Computed minimum direct gap and effective hole mass for a set of crystals of two elements

Every value in the table below is a calculated one: GPAW was used with GLLB-SC to obtain the minimum direct gap and effective hole mass of 11 crystals of two elements. The structures themselves come from an earlier relaxation with r2SCAN+rVV10, not from the method used for the properties.

| crystal | structure | minimum direct gap (eV) | hole mass (mₑ) |
|---|---|---|---|
| PbS | P6_3mc | 1.1 | 0.5 |
| WTe2 | P6_3/mmc | 1.3 | 0.5 |
| SnSe | Pnma | 1.4 | 0.3 |
| PbTe | Cmcm | 1.7 | 0.2 |
| PbS | Cmcm | 2.1 | 0.3 |
| GeO | P4/nmm | 3.1 | 1.8 |
| SnO | Pmn2_1 | 3.1 | 0.8 |
| Se2C | Pa-3 | 3.7 | 1.3 |
| PbO | Pbcm | 4.1 | 5.9 |
| MoO3 | Pnma | 4.3 | 1.7 |
| AlN | P6_3/mmc | 4.6 | 2.4 |

Of all the crystals in the table, PbO has the largest effective hole mass, at 5.9 mₑ, and PbTe the smallest effective hole mass, at 0.2 mₑ. A larger minimum direct gap and a larger effective hole mass tend to go together in these crystals, even if not every crystal fits the pattern. One exception is worth pointing out: PbTe has a larger minimum direct gap than PbS (P6_3mc) (1.7 eV against 1.1 eV), but its effective hole mass is smaller, 0.2 mₑ compared with 0.5 mₑ. Another exception is found with PbS (Cmcm) and WTe2. PbS (Cmcm) has the larger minimum direct gap of the two (2.1 eV against 1.3 eV), yet its effective hole mass is smaller than that of WTe2 (0.3 mₑ against 0.5 mₑ). Averaged over the 4 crystals that contain oxygen, the effective hole mass is 2.6 mₑ. For the remaining crystals the average is 0.8 mₑ.